Films that contain fluorine: calculated ionisation energy and minimum direct gap

For 12 films that contain fluorine, the ionisation energy and minimum direct gap given below were obtained from PBEsol calculations performed in VASP 6.6.1. The calculations used structures previously relaxed with PBE.

| crystal | crystal structure | film | ionisation energy (eV) | minimum direct gap (eV) |
|---|---|---|---|---|
| Na3HF2(100) | C2/m | 15.1 Å | 4.464 | 3.69 |
| Al4N3F3(100) | C2 | 16.4 Å | 4.801 | 1.64 |
| CaHF(110) | half-Heusler | 7.7 Å | 4.938 | 4.27 |
| LuYSe2F2(11-20) | R-3m | 8.1 Å | 5.314 | 2.37 |
| Pb2ClOF(110) | Cmme | 8.0 Å | 5.575 | 2.51 |
| Cd3Br2F4(111) | – | 10 Å, Br at the surface | 7.131 | 1.95 |
| Rb2SnF6(10-10) | P-3m1 | 21.4 Å | 7.420 | 5.18 |
| Li2HfF6(11-20) | P-31m | 10.1 Å | 7.601 | 4.72 |
| CdF2(110) | fluorite | 3.9 Å | 7.872 | 3.16 |
| CaMgF4(010) | Cmmm | 10.7 Å | 8.016 | 5.64 |
| RbNaTiF6(110) | F-43m | 12.0 Å | 8.321 | 4.28 |
| LuF3(11-20) | P-3m1 | 3.9 Å | 9.729 | 7.60 |

In most cases, the minimum direct gap is larger where the ionisation energy is higher. Comparing Cd3Br2F4(111) with Na3HF2(100) gives a counterexample. The ionisation energy of Cd3Br2F4(111) (7.131 eV) exceeds that of Na3HF2(100) (4.464 eV), while the minimum direct gap of Cd3Br2F4(111) (1.95 eV) is smaller than that of Na3HF2(100) (3.69 eV).

CdF2(110) (7.872 eV) and CaMgF4(010) (8.016 eV) are nearly matched in ionisation energy. Their minimum direct gap, by contrast, is 3.16 eV and 5.64 eV, respectively. The lowest ionisation energy in the table is that of Na3HF2(100) (4.464 eV), and the highest ionisation energy is that of LuF3(11-20) (9.729 eV).